**Calculated mean nearest-neighbour distance and surface energy for films with (10-10) faces**

Below are the mean nearest-neighbour distance and surface energy of 16 films with (10-10) faces. Every value was computed with MACE-MPA-0 using MACE.

```
crystal	crystal structure	film	mean nearest-neighbour distance (Å)	surface energy (J/m²)
Sc2In(10-10)	P6_3/mmc	12.9 Å	2.982	1.25
AgAu(10-10)	R-3m	6.8 Å	2.831	0.77
MnZnTe2(10-10)	P-3m1	3.6 Å	2.808	0.28
ThInNi(10-10)	P-62m	12.5 Å	2.796	1.20
MgTe(10-10)	wurtzite	7.9 Å	2.746	0.27
GaSe(10-10)	NiAs type	6.5 Å	2.698	0.22
IrMo(10-10)	R-3m	5.5 Å	2.644	2.48
NiAu(10-10)	R-3m	6.5 Å	2.562	0.99
NaNbS2(10-10)	P6_3/mmc	5.9 Å	2.551	0.99
Al3CoNi2(10-10)	P-3m1	10.5 Å	2.430	1.96
VP(10-10)	NiAs type	8.0 Å	2.335	1.65
NbC(10-10)	NiAs type	10.8 Å	2.208	2.29
WC(10-10)	NiAs type	5.1 Å	2.142	2.94
Ti2O(10-10)	CdI2 type	12.8 Å	2.112	2.07
Ta2NbC3(10-10)	P-3m1	8.2 Å	2.110	2.96
AlGa5N6(10-10)	P31m	14.3 Å	1.913	1.58
```

The surface energy ranges from 0.22 J/m² for GaSe(10-10) up to 2.96 J/m² for Ta2NbC3(10-10). A higher surface energy tends to go with a smaller mean nearest-neighbour distance, although not in every case. Comparing Sc2In(10-10) and GaSe(10-10) shows an exception. The surface energy is higher for Sc2In(10-10) (1.25 J/m²) than for GaSe(10-10) (0.22 J/m²). The mean nearest-neighbour distance, however, is larger for Sc2In(10-10) (2.982 Å) than for GaSe(10-10) (2.698 Å). Taking only the 3 crystals that contain carbon, the mean surface energy is 2.73 J/m². For the others it is 1.21 J/m².